For 11 crystals of space group P31m that contain nitrogen, the mean nearest-neighbour distance, band gap and formation energy were calculated with r2SCAN, using the unnamed code, and are given in the following table.

```json
[
  {"crystal": "Sc6AsN5", "mean nearest-neighbour distance (Å)": 2.133, "band gap (eV)": 2.1, "formation energy (eV/atom)": -1.789},
  {"crystal": "Al5GaN6", "mean nearest-neighbour distance (Å)": 1.892, "band gap (eV)": 4.4, "formation energy (eV/atom)": -1.469},
  {"crystal": "Al5InN6", "mean nearest-neighbour distance (Å)": 1.905, "band gap (eV)": 3.6, "formation energy (eV/atom)": -1.356},
  {"crystal": "Al2Ga3InN6", "mean nearest-neighbour distance (Å)": 1.930, "band gap (eV)": 2.6, "formation energy (eV/atom)": -0.879},
  {"crystal": "B6PN5", "mean nearest-neighbour distance (Å)": 1.615, "band gap (eV)": 4.0, "formation energy (eV/atom)": -0.823},
  {"crystal": "HfWCN", "mean nearest-neighbour distance (Å)": 2.215, "band gap (eV)": 0.0, "formation energy (eV/atom)": -0.675},
  {"crystal": "Ga2InB3P3N3", "mean nearest-neighbour distance (Å)": 1.793, "band gap (eV)": 0.5, "formation energy (eV/atom)": -0.421},
  {"crystal": "Ga6As3P2N", "mean nearest-neighbour distance (Å)": 2.217, "band gap (eV)": 0.2, "formation energy (eV/atom)": -0.395},
  {"crystal": "AlIn5N6", "mean nearest-neighbour distance (Å)": 2.044, "band gap (eV)": 0.6, "formation energy (eV/atom)": -0.335},
  {"crystal": "AlIn2B3N6", "mean nearest-neighbour distance (Å)": 1.683, "band gap (eV)": 2.4, "formation energy (eV/atom)": -0.300},
  {"crystal": "Ga6As3PN2", "mean nearest-neighbour distance (Å)": 2.155, "band gap (eV)": 0.0, "formation energy (eV/atom)": -0.283}
]
```

Of all crystals listed, Ga6As3P2N has the largest mean nearest-neighbour distance (2.217 Å) and B6PN5 the smallest (1.615 Å). The mean nearest-neighbour distance and the band gap tend to move in opposite directions across the table. A counterexample is provided by Al2Ga3InN6 and Ga2InB3P3N3. The mean nearest-neighbour distance is 1.930 Å for Al2Ga3InN6 and 1.793 Å for Ga2InB3P3N3, so that of Al2Ga3InN6 is larger. The band gap is 2.6 eV for Al2Ga3InN6 and 0.5 eV for Ga2InB3P3N3, so that of Al2Ga3InN6 is larger. Likewise, Al5GaN6 has a larger mean nearest-neighbour distance than AlIn2B3N6, at 1.892 Å compared with 1.683 Å, but the band gap of Al5GaN6 (4.4 eV) is larger than that of AlIn2B3N6 (2.4 eV). With almost equal mean nearest-neighbour distance, at 2.133 Å for Sc6AsN5 and 2.155 Å for Ga6As3PN2, the two crystals differ distinctly in band gap, at 2.1 eV and 0.0 eV respectively.